Here you'll find 12 crystals of space group Imm2 that contain tin. For each, the shear modulus, Poisson's ratio, volume per atom and density were calculated with MACE-MPA-0 in MACE.

| crystal | shear modulus (GPa) | Poisson's ratio | volume per atom (Å³) | density (g/cm³) |
|---|---|---|---|---|
| Hf3Sn3N8 | 72.5 | 0.31 | 13.35 | 8.92 |
| GeSn2Pb3 | 7.9 | 0.37 | 36.66 | 7.03 |
| Ge3Sn3N8 | 96.5 | 0.28 | 11.85 | 6.87 |
| Ge3Sn4Pb3 | 8.9 | 0.38 | 33.59 | 6.50 |
| Zr3Sn3N8 | 57.9 | 0.33 | 13.77 | 6.39 |
| SiGeSn2O8 | 94.0 | 0.29 | 10.73 | 6.01 |
| SiGe2SnO8 | 121.5 | 0.26 | 9.96 | 5.83 |
| Si2GeSnO8 | 128.3 | 0.26 | 9.59 | 5.42 |
| SiGe5Sn4 | 20.0 | 0.33 | 27.43 | 5.24 |
| V2SiSnO8 | 101.3 | 0.30 | 10.31 | 5.06 |
| Mg2Zn2SiSnO8 | 57.6 | 0.33 | 10.99 | 4.90 |
| Si2Ge3Sn | 30.6 | 0.29 | 23.84 | 4.56 |

The mean Poisson's ratio is 0.29 across the 7 crystals that contain silicon, compared with 0.33 across the others. There is a general tendency here: the shear modulus is mostly lower where the Poisson's ratio is higher. Compare Hf3Sn3N8 with Si2Ge3Sn. Although the Poisson's ratio of Hf3Sn3N8 is higher (0.31 against 0.29), its shear modulus is higher, at 72.5 GPa against 30.6 GPa.